# Point defects in crystals that contain selenium: computed defect formation energy, gap between filled and empty levels, maximum shift of a host atom and outward shift of the neighbours

The table lists 8 point defects in crystals that contain selenium. For each, it gives the defect formation energy, gap between filled and empty levels, maximum shift of a host atom and outward shift of the neighbours. The values were calculated with PBE in VASP 6.6.1.

| crystal | crystal structure | defect | defect formation energy (eV) | gap between filled and empty levels (eV) | max. shift of a host atom (Å) | mean outward shift of neighbours (Å) |
|---|---|---|---|---|---|---|
| Hg4Te3Se | R3m | Te vacancy (site 3 of 3), cell of 31 atoms | 1.7 | 0.000 | 0.8 | 0.64 |
| LiPSe2 | Cc | Li-on-P antisite, +2.4% biaxial strain in the (100) plane, cell of 32 atoms | -0.2 | 0.083 | 0.8 | 0.16 |
| Sn2Pb3SeS4 | Cm | Sn-on-Pb antisite (site 3 of 3), cell of 30 atoms | 0.3 | 0.218 | 0.1 | -0.04 |
| TeSe5 | P1 | Se-on-Te antisite, cell of 30 atoms | 0.0 | 0.717 | 0.1 | -0.07 |
| CdHgSeS | Pmm2 | Se vacancy, cell of 31 atoms | 1.6 | 0.832 | 0.8 | -0.12 |
| Sn2SeS3 | Ima2 | Sn vacancy (next to 4 S and 2 Se), cell of 23 atoms | 3.2 | 0.851 | 1.1 | 0.32 |
| MgCd2Te2Se | P3m1 | Te vacancy (next to 4 Cd), cell of 23 atoms | 2.4 | 1.105 | 1.2 | -0.10 |
| Zn3SeS2 | Cm | S vacancy (site 1 of 2), +1.2% biaxial strain in the (11-20) plane, cell of 23 atoms | 3.6 | 1.181 | 0.7 | -0.16 |

The gap between filled and empty levels ranged from 0.000 eV for the Te vacancy in Hg4Te3Se to 1.181 eV for the S vacancy in Zn3SeS2. Gap between filled and empty levels and outward shift of the neighbours tended to move in opposite directions. A larger gap between filled and empty levels usually came with a smaller outward shift of the neighbours. An exception appeared with the Sn vacancy in Sn2SeS3. Its gap between filled and empty levels of 0.851 eV exceeded the 0.218 eV of the Sn-on-Pb antisite in Sn2Pb3SeS4. Its outward shift of the neighbours of 0.32 Å was nonetheless larger than that of the Sn-on-Pb antisite in Sn2Pb3SeS4, which was -0.04 Å. Neutral defects were used. Each energy counted atoms as exchanged with the pure elements.